**Maximum gap near the Fermi level, maximum shift of a host atom and outward shift of the neighbours across indium vacancies**

For 9 indium vacancies, maximum gap near the Fermi level, maximum shift of a host atom and outward shift of the neighbours were calculated with PBEsol using VASP 6.6.1. The results are tabulated below.

```
crystal,crystal structure,defect,max. gap near the Fermi level (eV),max. shift of a host atom (Å),mean outward shift of neighbours (Å)
InTe,–,"In vacancy, sheet, cell of 35 atoms",0.9,1.34,-0.8
Al5In3Sb8,Pm,"In vacancy (site 3 of 3), cell of 31 atoms",0.5,0.51,-0.4
AlInAs2,P-4m2,"In vacancy, cell of 31 atoms",0.5,0.39,-0.3
AlIn4P5,Cm,"In vacancy (site 1 of 4), cell of 29 atoms",0.9,0.33,-0.2
AlInCu2Se4,I-4,"In vacancy, cell of 31 atoms",0.4,0.22,-0.2
InBr,Cmcm,"In vacancy, cell of 23 atoms",1.0,0.10,0.0
Sc2Al2InN5,R-3m,"In vacancy, cell of 39 atoms",0.8,0.10,0.1
Sc3InN4,Cmmm,"In vacancy, cell of 31 atoms",0.8,0.10,0.1
AlInCdO4,Cm,"In vacancy, −1.6% biaxial strain in the (11-20) plane, cell of 27 atoms",1.3,0.27,0.2
```

Crystals with a larger outward shift of the neighbours mostly have a smaller maximum shift of a host atom. One exception is the In vacancy in AlInCdO4 compared with the In vacancy in InBr: its outward shift of the neighbours is larger (0.2 Å against 0.0 Å), but its maximum shift of a host atom is larger (0.27 Å against 0.10 Å).